**Calculated values: maximum gap near the Fermi level, change in volume per atom and distance to the site's neighbours of point defects in crystals that contain zinc**

For 7 point defects in crystals that contain zinc, the table gives the maximum gap near the Fermi level, change in volume per atom and distance to the site's neighbours as calculated with SCAN in GPAW 26.7.0.

| crystal | crystal structure | defect | max. gap near the Fermi level (eV) | change in volume (%) | mean distance to neighbours (Å) |
|---|---|---|---|---|---|
| MgZn3O4 | Pm | 12.5% N | 1.22 | −0.206 | 1.95 |
| ZnSe | wurtzite | 16.7% Cu, +2% biaxial strain in the (0001) plane | 1.53 | −0.581 | 2.42 |
| Zn2TeS | P3m1 | 25% Al | 0.61 | 2.788 | 2.68 |
| Zn2Al3GaO8 | R-3m | Cu-doped, cell of 28 atoms | 2.70 | 0.022 | 1.96 |
| Zn2SeS | P-4m2 | 25% Al, +0.5% biaxial strain in the (001) plane | 2.16 | 2.231 | 2.36 |
| NaZnAs | P4/nmm | 25% Te, +2.25% biaxial strain in the (001) plane | 0.77 | 2.644 | 2.82 |
| MgZnCd2Te4 | I-4 | 25% Bi | 0.88 | 1.039 | 2.80 |

The distance to the site's neighbours ranges from 1.95 Å for MgZn3O4 with 12.5% N to 2.82 Å for NaZnAs with 25% Te. In general, the maximum gap near the Fermi level is smaller for crystals whose distance to the site's neighbours is larger. Against this tendency, Zn2SeS with 25% Al has a larger distance to the site's neighbours than MgZn3O4 with 12.5% N (2.36 Å and 1.95 Å) and still a larger maximum gap near the Fermi level (2.16 eV and 1.22 eV).